Below are PBEsol values of mean nearest-neighbour distance and band gap for 12 films that contain zinc, all calculated with GPAW 26.7.0.

| crystal | crystal structure | film | mean nearest-neighbour distance (Å) | band gap (eV) |
|---|---|---|---|---|
| ZnSiP2(11-20) | R3m | 3.8 Å | 2.199 | 1.512 |
| ZnAl4Ni(100) | I422 | 9.1 Å | 2.426 | 0.000 |
| ZnSe2(110) | Pa-3 | 6.6 Å | 2.434 | 0.750 |
| ZnGa2(0001) | – | 7 Å, Ga at the surface | 2.612 | 0.000 |
| ZnCd2SeS2(100) | I-4m2 | 6.1 Å | 2.415 | 1.542 |
| TiZn(110) | – | 9 Å, Zn at the surface | 2.690 | 0.000 |
| LiZn(111) | Fd-3m | 10.5 Å | 2.560 | 0.000 |
| MgZnHgS3(11-20) | P3m1 | 4.0 Å | 2.286 | 2.755 |
| Mg5Zn3Hg2O10(11-20) | – | 8 Å, Hg at the surface | 1.918 | 1.699 |
| Hf4ZnSn(010) | C2/m | 3.6 Å | 2.811 | 0.000 |
| ZnS(10-10) | P6_3mc | 7.7 Å | 2.212 | 0.973 |
| BaZn2As2(101) | – | 8 Å, As at the surface | 2.637 | 0.572 |

In most cases, the larger the band gap, the smaller the mean nearest-neighbour distance. BaZn2As2(101) runs against this trend: its band gap is larger than that of ZnAl4Ni(100) (0.572 eV against 0.000 eV), yet its mean nearest-neighbour distance is larger (2.637 Å against 2.426 Å). ZnCd2SeS2(100) and ZnS(10-10) likewise deviate from the trend. With 1.542 eV, the band gap of ZnCd2SeS2(100) is larger than the 0.973 eV of ZnS(10-10), but the mean nearest-neighbour distance of ZnCd2SeS2(100) is larger: 2.415 Å against 2.212 Å. The largest mean nearest-neighbour distance in the table belongs to Hf4ZnSn(010) (2.811 Å), the smallest mean nearest-neighbour distance to Mg5Zn3Hg2O10(11-20) (1.918 Å).